### Comparing minimum direct gap and effective electron mass across crystals that contain zinc

The table lists the minimum direct gap and effective electron mass of 6 crystals that contain zinc. All values were calculated with PBE+U in Quantum ESPRESSO. Before these calculations, the structures had been relaxed with a different method, PBEsol.

```
crystal    structure  minimum direct gap (eV)  electron mass (mₑ)
InGaZnO4         R3m                    1.657                0.20
MgZn2Se3       I-4m2                    1.799                0.13
MgZn2O3        I-4m2                    1.927                0.25
MgZnSn2O6         R3                    2.370                0.25
ScZnAlO4         R3m                    3.652                0.41
HfZnO3           R3c                    3.904                0.40
```

ScZnAlO4 has the largest effective electron mass in the table, at 0.41 mₑ. MgZn2Se3 has the smallest effective electron mass, at 0.13 mₑ. The effective electron mass and the minimum direct gap tend to rise together. A crystal with a larger effective electron mass usually has a larger minimum direct gap too. An exception is InGaZnO4. Its effective electron mass is larger than that of MgZn2Se3, at 0.20 mₑ against 0.13 mₑ. Its minimum direct gap is smaller, though, at 1.657 eV against 1.799 eV. Of the crystals in the table, 3 contain magnesium. On average, their effective electron mass is 0.21 mₑ. For the remaining ones it is 0.34 mₑ.